**Substitution energy, change in volume per atom and distance to the site's neighbours across molybdenum-doped crystals that contain nitrogen**

r2SCAN calculations in VASP gave the substitution energy, change in volume per atom and distance to the site's neighbours listed here for 8 molybdenum-doped crystals that contain nitrogen.

```
crystal,crystal structure,defect,substitution energy (eV),change in volume (%),mean distance to neighbours (Å)
Nb2VCN2,P-6m2,"Mo-doped, cell of 24 atoms",0.64,1.0,2.142
InN,wurtzite,"Mo-doped, cell of 36 atoms",0.66,-0.1,2.004
Ta4NbN5,P-6m2,"Mo-doped, cell of 40 atoms",1.71,-0.4,2.220
Ta3WN4,P-6m2,"Mo-doped, cell of 32 atoms",1.76,-0.4,2.225
Hf2Ta2CN3,P-6m2,"Mo-doped, cell of 32 atoms",2.67,-0.7,2.302
Zr2NbC2N,P-3m1,"Mo-doped, cell of 24 atoms",1.42,-0.7,2.273
ZrHf3N4,P4/mmm,"Mo-doped, cell of 32 atoms",3.08,-1.0,2.285
ZrHfN2,R-3m,"Mo-doped, cell of 28 atoms",3.11,-1.0,2.332
```

In most cases, a crystal with a larger distance to the site's neighbours has a smaller change in volume per atom. Mo-doped Nb2VCN2 and Mo-doped InN are an exception. With 2.142 Å against 2.004 Å, Mo-doped Nb2VCN2 has the larger distance to the site's neighbours, yet its change in volume per atom of 1.0 % is larger than the -0.1 % of Mo-doped InN. The energies given are for neutral defects whose atoms are exchanged with the pure elements.